Volume per atom, elastic constant C13 and elastic constant C12 of crystals of space group I4/m

Calculations with PET-OMat-S in UPET gave volume per atom, elastic constant C13 and elastic constant C12 for 13 crystals of space group I4/m, as tabulated below.

```json
[
  {"crystal": "Pt4Mo", "volume per atom (Å³)": 15.5, "C13 (GPa)": 214.11, "C12 (GPa)": 188.4},
  {"crystal": "CrNi4", "volume per atom (Å³)": 10.8, "C13 (GPa)": 164.60, "C12 (GPa)": 135.4},
  {"crystal": "V5CN4", "volume per atom (Å³)": 8.8, "C13 (GPa)": 156.94, "C12 (GPa)": 236.2},
  {"crystal": "Fe4Ni", "volume per atom (Å³)": 11.6, "C13 (GPa)": 145.06, "C12 (GPa)": 83.0},
  {"crystal": "HfTi4N5", "volume per atom (Å³)": 10.1, "C13 (GPa)": 141.84, "C12 (GPa)": 154.9},
  {"crystal": "Sr2CoIrO6", "volume per atom (Å³)": 12.6, "C13 (GPa)": 103.91, "C12 (GPa)": 61.1},
  {"crystal": "YSc4N5", "volume per atom (Å³)": 12.2, "C13 (GPa)": 96.34, "C12 (GPa)": 89.4},
  {"crystal": "Ba2LaVO6", "volume per atom (Å³)": 15.6, "C13 (GPa)": 81.57, "C12 (GPa)": 94.2},
  {"crystal": "Hf5S4", "volume per atom (Å³)": 19.4, "C13 (GPa)": 66.63, "C12 (GPa)": 78.4},
  {"crystal": "Ag4TeS5", "volume per atom (Å³)": 19.7, "C13 (GPa)": 51.65, "C12 (GPa)": 40.4},
  {"crystal": "ZrO2", "volume per atom (Å³)": 14.9, "C13 (GPa)": 24.47, "C12 (GPa)": 68.0},
  {"crystal": "Tl2Te5", "volume per atom (Å³)": 37.4, "C13 (GPa)": 14.39, "C12 (GPa)": 3.9},
  {"crystal": "HfO2", "volume per atom (Å³)": 14.6, "C13 (GPa)": -65.58, "C12 (GPa)": -24.4}
]
```

Elastic constant C13 and elastic constant C12 tend to rise together: where elastic constant C13 is higher, elastic constant C12 is usually higher. Compare Fe4Ni and Ba2LaVO6: Fe4Ni has the higher elastic constant C13 (145.06 GPa, 81.57 GPa), yet its elastic constant C12 of 83.0 GPa is lower than that of Ba2LaVO6, 94.2 GPa. Another exception: Sr2CoIrO6 has a higher elastic constant C13 than Hf5S4 (103.91 GPa versus 66.63 GPa), while its elastic constant C12 is lower (61.1 GPa versus 78.4 GPa). At the top of the elastic constant C13 range is Pt4Mo with 214.11 GPa. At the bottom is HfO2 with -65.58 GPa. Of the crystals, 4 contain oxygen. Their elastic constant C13 averages 36.09 GPa, against 116.84 GPa for the remainder.